For 6 crystals of space group I-4m2 that contain oxygen, minimum direct gaps were calculated with revPBE in GPAW. The table sums up what came out. Before these calculations, the structures were relaxed with a different method, PBEsol. Mean atomic mass is listed for reference only. It comes from the formula, not from the calculations.

```
crystal    mean atomic mass (u)  minimum direct gap (eV)
Zr2TiSiO8                    32                    3.514
TiSiSn2O8                    37                    2.078
Hf2TiSiO8                    47                    3.697
BaSrCu4O4                    54                    1.692
BaCu4PbO4                    66                    1.619
BaCaCu4O4                    50                    1.699
```

The minimum direct gap is largest for Hf2TiSiO8, at 3.697 eV, and smallest for BaCu4PbO4, at 1.619 eV. Sorting by mean atomic mass mostly sorts by minimum direct gap in reverse: crystals with a higher mean atomic mass generally show a smaller minimum direct gap. Compare Hf2TiSiO8 with Zr2TiSiO8: Hf2TiSiO8 has the higher mean atomic mass, 47 u against 32 u, and still its minimum direct gap is larger, 3.697 eV against 3.514 eV. Crystals that contain titanium (3 of them) average 3.096 eV in minimum direct gap, compared with 1.670 eV for the remainder.